# Table: density of states near the Fermi level and work function for films with (001) faces

In this table you will find 12 films with (001) faces. I computed their density of states near the Fermi level and work function with optB88-vdW, running CP2K 2026.2. These values rest on structures that had already been relaxed, using PBE rather than the present method.

| crystal | crystal structure | film | DOS within 0.2 eV of the Fermi level (states/eV per atom) | work function (eV) |
|---|---|---|---|---|
| Ge3S2O4(001) | – | 9 Å, S at the surface | 0.08 | 4.804 |
| ZrC(001) | rock salt | 9.4 Å | 0.18 | 4.367 |
| PdSi(001) | P2_13 | 7.3 Å | 0.33 | 4.719 |
| Ge3Se2O4(001) | – | 9 Å, Se at the surface | 0.36 | 5.131 |
| PtBiTe(001) | P2_13 | 13.5 Å | 0.41 | 4.369 |
| TiWO4(001) | P2_1/c | 7.5 Å | 0.42 | 4.595 |
| NbPS(001) | Immm | 6.0 Å | 0.48 | 5.318 |
| Ta2C(001) | Fd-3m | 8.8 Å | 0.69 | 4.302 |
| TiGe2(001) | Fddd | 11.0 Å | 0.78 | 4.258 |
| Mo(001) | bcc | 12.6 Å | 0.80 | 4.068 |
| Ti5Te4(001) | I4/m | 5.6 Å | 1.00 | 4.066 |
| CaSi(001) | Cmcm | 5.8 Å | 1.10 | 3.748 |

If I compare two crystals from the table, the one with the higher density of states near the Fermi level more often than not has the smaller work function. Not every pair fits. For NbPS(001) and ZrC(001) the density of states near the Fermi level is 0.48 states/eV per atom and 0.18 states/eV per atom, the work function 5.318 eV and 4.367 eV, so NbPS(001) has the larger work function in spite of its higher density of states near the Fermi level. Of the crystals in the table, NbPS(001) has the largest work function (5.318 eV) and CaSi(001) the smallest (3.748 eV).